**Calculated defect formation energy, maximum shift of a host atom and outward shift of the neighbours for chlorine vacancies**

Each row of the table is one of 8 chlorine vacancies. The columns hold defect formation energy, maximum shift of a host atom and outward shift of the neighbours, and these were computed in UPET 0.3.1 with PET-OMat-S+D3(BJ).

\begin{tabular}{lrrrrr}
\hline
crystal & crystal structure & defect & defect formation energy (eV) & max. shift of a host atom (Å) & mean outward shift of neighbours (Å) \\
\hline
MgZnCl4 & P2/m & Cl vacancy (next to 1 Mg and 2 Zn), cell of 23 atoms & 4.179 & 0.457 & -0.003 \\
CsSrCl3 & Cmcm & Cl vacancy (4-fold site), cell of 29 atoms & 4.731 & 0.221 & 0.006 \\
Cs3Rb3IBr2Cl3 & Cmm2 & Cl vacancy (next to 2 Br, 4 Cl, 4 Cs and 4 Rb), cell of 35 atoms & 4.394 & 0.396 & 0.014 \\
Na3Li3I2Cl4 & P2/m & Cl vacancy (site 2 of 2), cell of 23 atoms & 4.941 & 0.217 & 0.051 \\
KNaCl2 & P4/mmm & Cl vacancy (next to 4 K and 2 Na), cell of 31 atoms & 4.565 & 0.232 & 0.056 \\
BiSCl & Pnma & Cl vacancy, cell of 23 atoms & 2.804 & 0.129 & 0.117 \\
NbS2Cl2 & C2/m & Cl vacancy, cell of 29 atoms & 3.048 & 0.249 & 0.175 \\
HfCl4 & P2/c & Cl vacancy (1-fold site), cell of 29 atoms & 3.351 & 0.645 & 0.620 \\
\hline
\end{tabular}

Knowing the maximum shift of a host atom of a crystal here tells us little about its defect formation energy. The two are not clearly related. For the maximum shift of a host atom, the two ends of the range are the Cl vacancy in HfCl4 and the Cl vacancy in BiSCl. The Cl vacancy in HfCl4 sits at the top with 0.645 Å, and the Cl vacancy in BiSCl sits at the bottom with 0.129 Å.

All defects here carry no charge, and their energies refer to atoms exchanged with the pure elements.